## Calculated minimum direct gap and effective electron mass of crystals that contain oxygen

Using SIESTA 5.4.2 with vdW-DF, we obtained the minimum direct gap and effective electron mass of 14 crystals that contain oxygen, listed below. Before the calculations, the structures were relaxed using PBEsol. The mean atomic mass comes from the formula alone and needs no calculation.

| crystal | mean atomic mass (u) | minimum direct gap (eV) | electron mass (mₑ) |
|---|---|---|---|
| LaAl2Ga5O12 (R3) | 36.67 | 2.869 | 0.301 |
| MgSiO3 (C2/m) | 20.08 | 5.089 | 0.449 |
| Zn4CdO5 (Cm) | 45.39 | 0.727 | 0.136 |
| MgZnSn2O4 (Pm) | 48.89 | 1.844 | 0.453 |
| Ba2ZrSnO6 (P4/mmm) | 58.06 | 3.606 | 0.387 |
| BaSrZr2O6 (Fm-3m) | 50.34 | 3.318 | 0.499 |
| Li2TaAsO6 (R3) | 36.57 | 3.236 | 0.720 |
| ZrHf2Ge2O10 (R3m) | 50.23 | 2.158 | 0.777 |
| Rb2AgAsO4 (P2_1/m) | 52.22 | 1.705 | 0.407 |
| Rb2AgSbO4 (P2_1/m) | 58.07 | 1.348 | 0.447 |
| YVPb2O6 (Amm2) | 65.02 | 2.718 | 1.273 |
| Sr3HfTi2O9 (P4/mmm) | 45.41 | 2.171 | 0.648 |
| Ta2O5 (Pmmn) | 63.13 | 2.904 | 0.424 |
| BaSrTi2O6 (P4/mmm) | 41.67 | 2.124 | 0.587 |

In this table, the effective electron mass and the minimum direct gap show no clear relation. The effective electron mass hardly separates MgSiO3 (0.449 mₑ) from MgZnSn2O4 (0.453 mₑ), whereas the minimum direct gap does (5.089 eV versus 1.844 eV).